# Elastic constant C11, elastic constant C44, Young's modulus and density across crystals that contain iridium

This brief covers 10 crystals that contain iridium. For each, it gives elastic constant C11, elastic constant C44, Young's modulus and density. The values come from PET-OMat-S calculations run in UPET.

| crystal | structure | C11 (GPa) | C44 (GPa) | Young's modulus (GPa) | density (g/cm³) |
|---|---|---|---|---|---|
| Ir7W | Fm-3m | 548.3 | 246 | 509.7 | 21.7 |
| NiIrSi | P6_3/mmc | 364.2 | 100 | 229.5 | 12.5 |
| Al6Co2RhIr3 | P-3m1 | 340.1 | 75 | 228.7 | 10.2 |
| IrP3 | Im-3 | 329.7 | 102 | 269.2 | 7.2 |
| IrMoSi | half-Heusler | 283.6 | 81 | 175.0 | 10.5 |
| NiPd2IrSi2 | P3m1 | 275.5 | 61 | 120.0 | 10.0 |
| FeIr3Sn4 | R3 | 221.2 | 49 | 127.0 | 13.1 |
| Al4CoNiIr2 | P4/mmm | 211.3 | 123 | 150.8 | 9.8 |
| Co2NiIrSi8 | R3m | 206.5 | 50 | 129.8 | 6.0 |
| KGdIr2S6 | P4/mmm | 134.4 | 22 | 80.3 | 6.3 |

The trend is positive. A higher density usually comes with a higher elastic constant C11. Compare FeIr3Sn4 with Al6Co2RhIr3. The density of FeIr3Sn4 is higher, at 13.1 g/cm³ against 10.2 g/cm³. The elastic constant C11 of FeIr3Sn4 is lower, at 221.2 GPa against 340.1 GPa. This breaks the trend. One more case is NiPd2IrSi2 against IrP3. For density, NiPd2IrSi2 has 10.0 g/cm³ and IrP3 has 7.2 g/cm³. For elastic constant C11, NiPd2IrSi2 has 275.5 GPa and IrP3 has 329.7 GPa. NiPd2IrSi2 thus combines the higher density with the lower elastic constant C11. The density spans from 6.0 g/cm³ for Co2NiIrSi8 to 21.7 g/cm³ for Ir7W.